Films with (110) faces: electron affinity, ionisation energy and minimum direct gap

Calculations with r2SCAN+D4 in VASP give the electron affinity, ionisation energy and minimum direct gap of the 10 films with (110) faces listed here. The crystal structures had been relaxed with r2SCAN before these calculations.

| crystal | crystal structure | film | electron affinity (eV) | ionisation energy (eV) | minimum direct gap (eV) |
|---|---|---|---|---|---|
| Li2SiO3(110) | Cmc2_1 | 9.2 Å | 2.1 | 7.135 | 5.255 |
| KCl(110) | CsCl type | 13.2 Å | 0.7 | 5.844 | 5.117 |
| RbBr(110) | rock salt | 14.9 Å | 1.3 | 5.702 | 4.439 |
| SiO2(110) | I-42d | 8.8 Å | 4.1 | 8.442 | 4.353 |
| NaHS(110) | P2_1/m | 8.7 Å | 1.3 | 5.271 | 3.977 |
| ZnS(110) | zinc blende | 11.4 Å | 3.4 | 6.321 | 2.932 |
| MgO(110) | rock salt | 10.4 Å | 2.2 | 4.824 | 2.664 |
| LaSO(110) | Cmce | 10.7 Å | 1.6 | 3.812 | 2.336 |
| HgCdTe2(110) | Pmc2_1 | 11.9 Å | 4.2 | 5.310 | 1.089 |
| Ca2AuN(110) | Cmcm | 3.4 Å | 1.9 | 2.662 | 0.849 |

Of the crystals in the table, SiO2(110) has the highest ionisation energy at 8.442 eV, and Ca2AuN(110) has the lowest, at 2.662 eV. As a rule, the crystals with the larger minimum direct gap are also those whose ionisation energy is higher. The trend does not hold everywhere. Compared with SiO2(110), KCl(110) has a larger minimum direct gap (5.117 eV against 4.353 eV), but its ionisation energy is lower (5.844 eV against 8.442 eV). RbBr(110) and SiO2(110) have nearly the same minimum direct gap (4.439 eV and 4.353 eV) but clearly different values of the ionisation energy: 5.702 eV and 8.442 eV.